Here you find 10 cadmium-doped crystals with their maximum gap near the Fermi level and maximum atomic spin moment, each calculated with HSE06 in VASP. All calculations use geometries relaxed beforehand with r2SCAN.

<table>
<tr><th>crystal</th><th>crystal structure</th><th>defect</th><th>max. gap near the Fermi level (eV)</th><th>max. spin moment of an atom (μB)</th></tr>
<tr><td>MgMnCr4Se8</td><td>F-43m</td><td>Cd-doped, cell of 28 atoms</td><td>0.7</td><td>4.431</td></tr>
<tr><td>HfO2</td><td>P2_1/c</td><td>Cd-doped, cell of 24 atoms</td><td>4.3</td><td>0.526</td></tr>
<tr><td>Si3N4</td><td>P6_3/m</td><td>Cd-doped, cell of 42 atoms</td><td>4.1</td><td>0.522</td></tr>
<tr><td>TiAl2O5</td><td>Cmcm</td><td>Cd-doped, cell of 48 atoms</td><td>3.4</td><td>0.231</td></tr>
<tr><td>ScAl2GaN4</td><td>Pm</td><td>Cd-doped, cell of 32 atoms</td><td>3.4</td><td>0.218</td></tr>
<tr><td>BaAl2O4</td><td>P6_322</td><td>Cd-doped, cell of 42 atoms</td><td>4.4</td><td>0.204</td></tr>
<tr><td>NbInO4</td><td>P2/c</td><td>Cd-doped, cell of 24 atoms</td><td>4.2</td><td>0.191</td></tr>
<tr><td>BaCu2O2</td><td>I4_1/amd</td><td>Cd-doped, cell of 30 atoms</td><td>1.3</td><td>0.177</td></tr>
<tr><td>In2Si2O7</td><td>Fd-3m</td><td>Cd-doped, cell of 44 atoms</td><td>3.4</td><td>0.134</td></tr>
<tr><td>AlS</td><td>–</td><td>Cd-doped, sheet, cell of 36 atoms</td><td>1.5</td><td>0.116</td></tr>
</table>

The maximum gap near the Fermi level is largest for Cd-doped BaAl2O4, at 4.4 eV, and smallest for Cd-doped MgMnCr4Se8, at 0.7 eV. The maximum atomic spin moment goes up and down with no clear dependence on the maximum gap near the Fermi level.